For 6 crystals that contain bismuth, the band gaps given below were obtained from MS2 calculations performed with VASP 6.6.1. Prior to these calculations, the geometries were relaxed with PBE+D3(BJ). Unlike the other columns, the mean atomic mass is determined by the formula alone and is not a result of the calculations.

| crystal | mean atomic mass (u) | band gap (eV) |
|---|---|---|
| VBiSe4 (P-6m2) | 96 | 0.00 |
| BiSbTe2Se (Cm) | 133 | 0.25 |
| ScBiTe2Se (R3m) | 118 | 0.42 |
| BiSbTe2Se (P2/m) | 133 | 0.00 |
| BiSeBr (Pnma) | 123 | 1.68 |
| BiSbTeSe2 (R3m) | 123 | 0.44 |

Within this set, the mean atomic mass does not vary in any consistent way with the band gap.